### Change in volume per atom and density of states near the Fermi level of point defects in crystals that contain nickel

The table below lists the change in volume per atom and density of states near the Fermi level of 12 point defects in crystals that contain nickel, all calculated with PBE in the unnamed plane-wave code.

```
crystal     crystal structure                                         defect  change in volume (%)  DOS within 0.4 eV of the Fermi level (states/eV per atom)
Ni3Sn2Sb2                C2/m  25% Si, −1% biaxial strain in the (001) plane                 -2.75                                                       0.41
CrNiTe2                 P-3m1                                       8.33% Sb                 -0.53                                                       0.70
In2Ni3Sb2                  Cm                                       16.7% Co                 -0.25                                                       0.55
Al3NiCu2                 P2/m                     Fe-doped, cell of 24 atoms                 -0.20                                                       0.29
Co3Ni2Si10               C2/m                                       3.33% Al                  0.51                                                       0.24
Ni                        fcc                     Mn-doped, cell of 27 atoms                  0.64                                                       1.44
Fe2Ni3                   R-3m                                       8.33% Mn                  0.89                                                       1.13
La7Ni3                 P6_3mc                                       16.7% Pd                  1.38                                                       1.19
Ni3W2Si              P6_3/mmc                                         25% Nb                  1.67                                                       1.05
Ti3Ni4                    R-3                                       12.5% Pt                  3.25                                                       0.93
NiPd                     R-3m                                         25% Cd                  3.89                                                       1.32
Zr2Ni                  I4/mcm                                         25% Ag                  4.14                                                       1.24
```

Looking down the change in volume per atom column, the largest value belongs to Zr2Ni with 25% Ag (4.14 %) and the smallest to Ni3Sn2Sb2 with 25% Si (-2.75 %). A larger change in volume per atom mostly goes with a higher density of states near the Fermi level here, although the trend is not strict. Ti3Ni4 with 12.5% Pt goes against this: its change in volume per atom is larger than that of Mn-doped Ni (3.25 % against 0.64 %), yet its density of states near the Fermi level is lower (0.93 states/eV per atom against 1.44 states/eV per atom).